### Screening of crystals of space group F-43m by density of states near the Fermi level, density and mean nearest-neighbour distance

We ran PBEsol calculations in VASP 6.6.1 for 10 crystals of space group F-43m. The table gives the resulting density of states near the Fermi level, density and mean nearest-neighbour distance for each of them.

| crystal | DOS within 0.2 eV of the Fermi level (states/eV per atom) | density (g/cm³) | mean nearest-neighbour distance (Å) |
|---|---|---|---|
| MgCu4Sn | 0.15 | 7.8 | 2.60 |
| MnGaAgPt | 0.45 | 11.9 | 2.68 |
| TaNbW2 | 0.66 | 16.2 | 2.78 |
| Ag2PdSn | 0.33 | 10.7 | 2.81 |
| Cu4AgSn | 0.39 | 9.5 | 2.59 |
| ZrNi5 | 1.15 | 8.9 | 2.46 |
| LiGaAuPt | 0.33 | 13.1 | 2.68 |
| Li2AlPt | 0.34 | 7.3 | 2.60 |
| KLaHfFeO6 | 0.34 | 7.1 | 2.06 |
| AlNiCu2 | 0.40 | 7.6 | 2.47 |

The mean nearest-neighbour distance spans from 2.06 Å for KLaHfFeO6 up to 2.81 Å for Ag2PdSn. As a rule, though not without exceptions, a crystal with a larger mean nearest-neighbour distance in this table also has a higher density. Not every crystal fits, though. Li2AlPt has a mean nearest-neighbour distance of 2.60 Å against 2.46 Å for ZrNi5, but its density, at 7.3 g/cm³, is lower than the 8.9 g/cm³ of ZrNi5. The same happens with Ag2PdSn and LiGaAuPt. Although Ag2PdSn has the larger mean nearest-neighbour distance of the two (2.81 Å versus 2.68 Å), its density is lower, with 10.7 g/cm³ for Ag2PdSn against 13.1 g/cm³ for LiGaAuPt.